We calculated effective hole mass and formation energy for 10 crystals of space group Pm with PBEsol, using VASP 6.6.1, and put the results in the table below.

| crystal | hole mass (mₑ) | formation energy (eV/atom) |
|---|---|---|
| Al2BiSb | 0.072 | 0.0019 |
| AlGa5As6 | 0.092 | -0.3331 |
| Al4SbAsP2 | 0.248 | -0.3649 |
| AlInPBr | 0.581 | -0.2638 |
| MgScGaSnN4 | 0.688 | -0.7692 |
| MgCdSn2O4 | 1.669 | -1.5068 |
| La3Y3Nb2O14 | 1.873 | -3.4564 |
| YGaIn2N4 | 1.908 | -0.5208 |
| TaVO5 | 1.948 | -2.5511 |
| ZrHf2TiO8 | 2.660 | -3.4739 |

Crystals with a higher formation energy mostly have a smaller effective hole mass. YGaIn2N4 and MgCdSn2O4 don't follow the trend. The formation energy of YGaIn2N4 is -0.5208 eV/atom, that of MgCdSn2O4 -1.5068 eV/atom, yet YGaIn2N4 has the larger effective hole mass: 1.908 mₑ against 1.669 mₑ. Of all the crystals listed, Al2BiSb comes out with the highest formation energy, 0.0019 eV/atom, while ZrHf2TiO8 has the lowest, -3.4739 eV/atom. If you split off the 4 crystals that contain oxygen, their average formation energy is -2.7470 eV/atom, compared with -0.3750 eV/atom for the others. These calculations don't show which of the crystals can be made. A few of them are known only on paper.